# Density of states near the Fermi level, net spin moment per atom and degree of spin polarisation near the Fermi level across a set of crystals of three elements

We calculated the density of states near the Fermi level, net spin moment per atom and degree of spin polarisation near the Fermi level of 9 crystals of three elements with LAK, using VASP 6.6.1. The results are shown in the table below. Before these calculations, the crystal structures had been relaxed with PBEsol. We should keep in mind that the mean atomic mass is not a calculated result. It is simply read off from the formula.

```
crystal,DOS within 0.2 eV of the Fermi level (states/eV per atom),net moment per atom (μB),degree of spin polarisation (%),mean atomic mass (u)
NbMnSi (P-62m),0.65,0.937,3,59
TaCrN2 (R-3m),0.47,0.467,20,65
NaNiTe2 (C2/c),0.34,0.176,26,84
AlCo2Ag (Heusler),0.65,0.649,52,63
Mn2Co5Pt (P4/mmm),0.67,2.035,54,75
FeCo2Ni (P3m1),0.48,1.741,55,58
FePd2Pt (Pmmm),0.66,1.054,56,116
AlFe2Co (P4/mmm),0.78,1.710,64,49
MnRu2Si (Heusler),0.52,0.766,89,71
```

In this table, a higher density of states near the Fermi level mostly comes with a larger net spin moment per atom. We should read this as a tendency, since not every pair of crystals follows it. NbMnSi does not follow this pattern. Its density of states near the Fermi level of 0.65 states/eV per atom is higher than the 0.48 states/eV per atom of FeCo2Ni, yet its net spin moment per atom, 0.937 μB, is smaller than that of FeCo2Ni (1.741 μB).

Mn2Co5Pt and FePd2Pt have nearly the same density of states near the Fermi level, 0.67 states/eV per atom and 0.66 states/eV per atom, but their net spin moment per atom differs clearly: 2.035 μB against 1.054 μB. If we pick out the 4 crystals that contain cobalt, their mean net spin moment per atom comes to 1.534 μB. The others have a mean net spin moment per atom of 0.680 μB.